### Elastic constant C33, elastic constant C13, elastic constant C44 and Poisson's ratio in crystals of space group I422, computed values

Each row is one of 12 crystals of space group I422. The columns give the elastic constant C33, elastic constant C13, elastic constant C44 and Poisson's ratio. These are calculated values (PET-OMat-S, UPET).

| crystal | C33 (GPa) | C13 (GPa) | C44 (GPa) | Poisson's ratio |
|---|---|---|---|---|
| MnFeGe4 | 239.9 | 51.66 | 48.6 | 0.228 |
| Al4CuRu | 149.3 | 24.70 | 41.9 | 0.323 |
| Ga4CuIr | 182.1 | 79.11 | 20.5 | 0.393 |
| NiRhPb4 | 105.9 | 50.79 | 14.5 | 0.362 |
| PtRhPb4 | 110.1 | 55.41 | 12.4 | 0.387 |
| In4NiCu | 81.0 | 59.74 | 12.1 | 0.403 |
| ZnAl4Pd | 151.8 | 69.44 | 10.6 | 0.406 |
| In4CuPd | 85.1 | 54.97 | 9.1 | 0.407 |
| HgPdPb4 | 90.2 | 22.96 | 7.5 | 0.379 |
| V2Se8I | 60.0 | 4.23 | 2.2 | 0.311 |
| Nb2Se8I | 73.8 | 4.73 | 1.6 | 0.330 |
| In4CuAu | 79.5 | 58.00 | 1.2 | 0.465 |

The Poisson's ratio spans from 0.228 for MnFeGe4 to 0.465 for In4CuAu. As a rule, a higher elastic constant C13 comes with a higher Poisson's ratio. There may be exceptions. Compare MnFeGe4 (elastic constant C13 51.66 GPa, Poisson's ratio 0.228) with HgPdPb4 (elastic constant C13 22.96 GPa, Poisson's ratio 0.379). MnFeGe4 has the higher elastic constant C13, yet the lower Poisson's ratio. Likewise, Ga4CuIr does not follow the trend when set against In4CuPd. Its elastic constant C13 is higher (79.11 GPa versus 54.97 GPa). But its Poisson's ratio is lower (0.393 versus 0.407).